Elastic constant C13, estimated Vickers hardness and minimum optical phonon frequency for a set of crystals of space group R3m that contain phosphorus

This table holds 12 crystals of space group R3m that contain phosphorus. For each one it gives the elastic constant C13, estimated Vickers hardness and minimum optical phonon frequency, as calculated with PET-MAD-S 1.6+D3(BJ) in UPET.

| crystal | C13 (GPa) | estimated Vickers hardness (GPa) | min. optical phonon at Γ (cm⁻¹) |
|---|---|---|---|
| In7Sb4P3 | 31.9 | 3.4 | 21.9 |
| In2SbP | 32.9 | 3.6 | 28.8 |
| In5As3P2 | 37.5 | 3.9 | 31.8 |
| Al7Sb4P3 | 34.6 | 5.0 | 33.8 |
| AlGa3In3P7 | 39.6 | 6.0 | 34.9 |
| Ga3In2As4P | 33.0 | 5.2 | 37.5 |
| Ga5Sb2P3 | 33.8 | 6.0 | 39.5 |
| Al5SbAs3P | 35.1 | 5.7 | 45.6 |
| AlGa4P5 | 38.4 | 7.5 | 56.4 |
| Al4GaAsP4 | 38.5 | 7.1 | 58.1 |
| GaBP2 | 52.7 | 12.5 | 132.7 |
| Al2PN | 75.6 | 10.2 | 167.3 |

The table shows a trend. When the estimated Vickers hardness is higher, the minimum optical phonon frequency is mostly higher too. Compare AlGa3In3P7 and Al5SbAs3P: estimated Vickers hardness 6.0 GPa and 5.7 GPa, minimum optical phonon frequency 34.9 cm⁻¹ and 45.6 cm⁻¹. Here the crystal with the higher estimated Vickers hardness has the lower minimum optical phonon frequency, against the trend. Some of these crystals exist only on paper. Calculations like these do not show which ones can be made.